Calculations with r2SCAN, carried out in the unnamed code, yielded the change in volume per atom and density of states near the Fermi level of the 7 point defects in crystals that contain lanthanum shown in the table.

| crystal | crystal structure | defect | change in volume (%) | DOS within 0.4 eV of the Fermi level (states/eV per atom) |
|---|---|---|---|---|
| La5Pb3 | P6_3/mcm | 16.7% Cd | -0.57 | 1.030 |
| La5Sn3 | P6_3/mcm | 8.33% Ga | -0.59 | 0.902 |
| LaIrGe | I4_1md | Cd-doped, cell of 30 atoms | 1.21 | 0.612 |
| LaSi2 | I4_1/amd | In-doped, cell of 30 atoms | 1.76 | 0.440 |
| La2CuO4 | I4/mmm | Se-doped, cell of 35 atoms | 4.10 | 0.279 |
| LaCu2Ge2 | I4/mmm | Au-doped, cell of 25 atoms | 1.61 | 0.262 |
| La2SbTe3 | P4/nmm | 4.17% P | -0.95 | 0.187 |

Among the crystals listed, La5Pb3 with 16.7% Cd has the highest density of states near the Fermi level, at 1.030 states/eV per atom, and La2SbTe3 with 4.17% P the lowest, at 0.187 states/eV per atom. No consistent connection is found here between change in volume per atom and density of states near the Fermi level.